### Point defects in crystals that contain germanium: maximum atomic spin moment and gap between filled and empty levels

This covers 7 point defects in crystals that contain germanium. For each one the table gives maximum atomic spin moment and gap between filled and empty levels, calculated with r2SCAN+D3(BJ)-ATM in the unnamed plane-wave code. Before these runs, the structures were relaxed with a different method, r2SCAN.

| crystal | crystal structure | defect | max. spin moment of an atom (μB) | gap between filled and empty levels (eV) |
|---|---|---|---|---|
| GeSnO4 | P2/c | Sn vacancy, cell of 23 atoms | 0.702 | 0.22 |
| Si2Ge3SnN8 | Pm | Ge vacancy (site 3 of 3), cell of 27 atoms | 0.702 | 0.00 |
| SiGe3O8 | P2/m | Ge vacancy (site 2 of 2), cell of 47 atoms | 0.661 | 0.23 |
| MgZnGe2O6 | R3 | N-doped, cell of 40 atoms | 0.603 | 1.83 |
| ZnGeN2 | Pna2_1 | Cu-doped, cell of 32 atoms | 0.559 | 0.30 |
| SiGe5N8 | I-4 | N interstitial, cell of 29 atoms | 0.230 | 0.84 |
| Th2SiGeO8 | I-4m2 | B-doped, cell of 48 atoms | 0.172 | 0.32 |

Of all these crystals, N-doped MgZnGe2O6 has the largest gap between filled and empty levels and the Ge vacancy in Si2Ge3SnN8 the smallest. The values are 1.83 eV and 0.00 eV. Crystals with a larger gap between filled and empty levels mostly have a smaller maximum atomic spin moment. It's a tendency, not a rule. The trend breaks for N-doped MgZnGe2O6 and B-doped Th2SiGeO8. Their gaps between filled and empty levels are 1.83 eV and 0.32 eV, their maximum atomic spin moments 0.603 μB and 0.172 μB. So N-doped MgZnGe2O6 has the larger gap between filled and empty levels but a larger maximum atomic spin moment.